The table lists the distance to the site's neighbours, maximum gap near the Fermi level and change in volume per atom of 8 indium-doped crystals, calculated with PBEsol in VASP 6.6.1.

```
crystal	crystal structure	defect	mean distance to neighbours (Å)	max. gap near the Fermi level (eV)	change in volume (%)
Y2Si2O7	C2/m	In-doped, cell of 33 atoms	2.01	4.35	4.388
BN	zinc blende	In-doped, cell of 54 atoms	1.91	3.80	5.177
Al5BN6	R3	In-doped, cell of 48 atoms	2.12	3.78	1.620
TiO2	Pnnm	In-doped, −1.2% biaxial strain in the (100) plane, cell of 24 atoms	2.11	2.00	2.236
Mg2SeS	R3m	In-doped, cell of 28 atoms	2.70	1.74	1.953
ZnSnO3	C2/m	In-doped, cell of 30 atoms	2.17	1.62	-0.846
Ga2AsP	R3m	In-doped, cell of 32 atoms	2.55	0.77	1.537
Zn2TeS	R3m	In-doped, cell of 28 atoms	2.76	0.75	2.562
```

Across the table, distance to the site's neighbours and maximum gap near the Fermi level tend to run in opposite directions: crystals with a larger distance to the site's neighbours mostly have a smaller maximum gap near the Fermi level. In-doped Y2Si2O7 and In-doped BN depart from this tendency. In-doped Y2Si2O7 has the larger distance to the site's neighbours (2.01 Å against 1.91 Å), yet its maximum gap near the Fermi level (4.35 eV) is larger than that of In-doped BN (3.80 eV). The maximum gap near the Fermi level ranges from 0.75 eV for In-doped Zn2TeS to 4.35 eV for In-doped Y2Si2O7.